# Calculated minimum direct gaps for crystals that contain bismuth

For 7 crystals that contain bismuth, WC calculations in FLEUR yield the minimum direct gaps shown in the table. A prior HSE06 relaxation fixes the structures used here. The formula alone sets the mean atomic mass, so this column is not a calculated result.

| crystal | minimum direct gap (eV) | mean atomic mass (u) |
|---|---|---|
| Li9BiSb2 (Immm) | 0.708 | 43 |
| BaBiO3 (R-3) | 1.265 | 79 |
| Pb2Bi2O7 (Fd-3m) | 2.050 | 86 |
| BiVO4 (I4_1/amd) | 2.660 | 54 |
| AlBiO3 (R-3c) | 2.678 | 57 |
| Sn2Bi2O7 (Fd-3m) | 2.966 | 70 |
| LuAl2BiO6 (P4/mmm) | 3.121 | 53 |

The minimum direct gap ranges from 0.708 eV for Li9BiSb2 up to 3.121 eV for LuAl2BiO6. In this set the mean atomic mass does not follow the minimum direct gap in any clear way.